## Selenium vacancies: defect formation energy and gap between filled and empty levels

None of the numbers in this table were measured. They are the defect formation energy and gap between filled and empty levels of 17 selenium vacancies, computed with PBEsol in Quantum ESPRESSO 7.5.

| crystal | crystal structure | defect | defect formation energy (eV) | gap between filled and empty levels (eV) |
|---|---|---|---|---|
| BeSe | wurtzite | Se vacancy, −3% biaxial strain in the (0001) plane, cell of 35 atoms | 4.4 | 2.294 |
| Li3PSe2S2 | C2 | Se vacancy, cell of 31 atoms | 1.2 | 1.953 |
| Zn3CdSeS3 | P3m1 | Se vacancy, cell of 31 atoms | 1.2 | 1.470 |
| Cd4Se3S | P-43m | Se vacancy, cell of 31 atoms | 2.8 | 1.436 |
| MgZn3CdSe5 | Imm2 | Se vacancy (site 2 of 5), cell of 29 atoms | 3.4 | 1.328 |
| GeAsSe | – | Se vacancy, sheet, cell of 23 atoms | 1.3 | 1.250 |
| ZnCd2SeS2 | P3m1 | Se vacancy, cell of 23 atoms | 2.1 | 1.239 |
| Zn2CdSeS2 | P3m1 | Se vacancy, cell of 23 atoms | 3.5 | 1.231 |
| Cd4TeSe3 | P-43m | Se vacancy, cell of 31 atoms | 2.5 | 1.034 |
| CsAsSe2 | P2_1/c | Se vacancy (site 4 of 4), cell of 31 atoms | 1.0 | 0.935 |
| Cd2TeSe | R3m | Se vacancy, cell of 27 atoms | 2.8 | 0.896 |
| Mg5ZnCdSe7 | Imm2 | Se vacancy (site 2 of 7), cell of 27 atoms | 2.6 | 0.812 |
| Pb5TeSe4 | R-3m | Se vacancy (site 1 of 2), cell of 29 atoms | 2.2 | 0.203 |
| SrTiSeO2 | P4mm | Se vacancy, cell of 29 atoms | 3.1 | 0.000 |
| SnPb2Se3 | P-3m1 | Se vacancy (next to 6 Pb), cell of 23 atoms | 2.1 | 0.000 |
| Pb3SeS2 | P-3m1 | Se vacancy, cell of 23 atoms | 2.1 | 0.000 |
| Ge6TeSe2S3 | P3m1 | Se vacancy (site 1 of 2), cell of 35 atoms | 2.5 | 0.000 |

The highest defect formation energy belongs to the Se vacancy in BeSe (4.4 eV), while the Se vacancy in CsAsSe2 has the lowest (1.0 eV). Among these crystals, no consistent link between the gap between filled and empty levels and the defect formation energy stands out. The Se vacancy in ZnCd2SeS2 and the Se vacancy in Zn2CdSeS2 are a near match in gap between filled and empty levels (1.239 eV and 1.231 eV) but not in defect formation energy, which is 2.1 eV for the Se vacancy in ZnCd2SeS2 and 3.5 eV for the Se vacancy in Zn2CdSeS2. These defects carry no charge, and their energies are calculated for atoms exchanged with the pure elements.